# Volume per atom and maximum zone-centre phonon frequency without LO shift calculated for crystals of space group R-3m that contain fluorine

Listed here are 9 crystals of space group R-3m that contain fluorine together with their volume per atom and maximum zone-centre phonon frequency without LO shift, which were obtained from PET-MAD-S 1.6 calculations in UPET 0.3.1.

| crystal | volume per atom (Å³) | max. phonon at Γ, no LO shift (cm⁻¹) |
|---|---|---|
| Li4CuF5 | 8.599 | 615.7 |
| Na6AlGaF12 | 12.615 | 678.9 |
| BaHgF4 | 16.982 | 312.7 |
| Sr2NF | 19.056 | 428.0 |
| LuYSe2F2 | 20.495 | 438.2 |
| BaMgCl2F2 | 22.277 | 343.6 |
| BaCdCl2F2 | 22.587 | 255.4 |
| BaCaCl2F2 | 23.739 | 282.5 |
| BaSrCl2F2 | 25.579 | 247.3 |

Moving to entries with a larger volume per atom, one usually finds that the maximum zone-centre phonon frequency without LO shift is lower. Compared with BaHgF4, LuYSe2F2 has a larger volume per atom (20.495 Å³ vs. 16.982 Å³) and still a higher maximum zone-centre phonon frequency without LO shift (438.2 cm⁻¹ vs. 312.7 cm⁻¹), contrary to the trend. At the upper end of the range of volume per atom lies BaSrCl2F2 with 25.579 Å³, and at the lower end Li4CuF5 with 8.599 Å³.